Results for crystals that contain lutetium: formation energy and mean nearest-neighbour distance

The values in the table come from r2SCAN calculations in the unnamed code and give the formation energy and mean nearest-neighbour distance of 14 crystals that contain lutetium.

```
crystal     structure  formation energy (eV/atom)  mean nearest-neighbour distance (Å)
LuYAl6O12          P1                      −3.324                               1.8239
LuAlGa2O6          Cm                      −2.717                               1.8601
LuYTa2O8           C2                      −3.543                               1.9565
LuSc2AlO6       P-6m2                      −3.548                               2.0066
LuAlBi2O6      P4/mmm                      −2.012                               2.0888
Lu2O3            R-3c                      −3.826                               2.1807
Lu4S5O             C2                      −2.510                               2.4558
Lu3MgO          Pm-3m                      −1.231                               2.5358
LuS         NiAs type                      −2.006                               2.7110
Lu2Ga8Cu       P4/mmm                      −0.382                               2.7203
Lu2Ga8Pd       P4/mmm                      −0.506                               2.7446
Lu2BiAs        P4/nmm                      −0.864                               2.7786
K2LuAgCl6       Fm-3m                      −2.058                               2.8040
Lu4Zn2CuIr       R-3m                      −0.556                               2.9190
```

In most cases, a crystal with a higher formation energy also has a larger mean nearest-neighbour distance. The tendency does not hold for LuAlGa2O6 and Lu2O3. With −2.717 eV/atom against −3.826 eV/atom, LuAlGa2O6 has the higher formation energy, yet its mean nearest-neighbour distance is smaller: 1.8601 Å against 2.1807 Å. Although LuAlBi2O6 and LuS share almost the same formation energy (−2.012 eV/atom and −2.006 eV/atom), their mean nearest-neighbour distance is clearly different, 2.0888 Å and 2.7110 Å. For the crystals that contain oxygen, 8 in number, the mean formation energy is −2.839 eV/atom, while the remaining crystals average −1.062 eV/atom. The formation energy is highest for Lu2Ga8Cu, at −0.382 eV/atom, and lowest for Lu2O3, at −3.826 eV/atom.